Below are calculated values of maximum atomic spin moment and maximum gap near the Fermi level for 8 nitrogen-doped crystals. The calculations used r2SCAN in VASP 6.6.1. Before these calculations, each structure had been relaxed with PBE.

| crystal | crystal structure | defect | max. spin moment of an atom (μB) | max. gap near the Fermi level (eV) |
|---|---|---|---|---|
| AlGa3O6 | Cm | N-doped, cell of 30 atoms | 0.61 | 2.4 |
| SiO2 | P3_221 | N-doped, cell of 27 atoms | 0.58 | 3.7 |
| Sr2CaO3 | P-3m1 | N-doped, −2.4% biaxial strain in the (0001) plane, cell of 24 atoms | 0.57 | 2.6 |
| TaNbO5 | P2/m | N-doped, cell of 28 atoms | 0.54 | 1.5 |
| Sr3Ti2SnO9 | P4/mmm | N-doped, cell of 30 atoms | 0.51 | 1.5 |
| Zr3HfO8 | I-42m | N-doped, cell of 24 atoms | 0.50 | 2.6 |
| Sr2TaGaO6 | I4/m | N-doped, cell of 40 atoms | 0.48 | 3.7 |
| Mg2C2S3O3 | C2 | N-doped, cell of 30 atoms | 0.44 | 2.1 |

The largest maximum atomic spin moment here is 0.61 μB, for N-doped AlGa3O6. The smallest is 0.44 μB, for N-doped Mg2C2S3O3. Knowing the maximum atomic spin moment of a crystal in this table says little about its maximum gap near the Fermi level.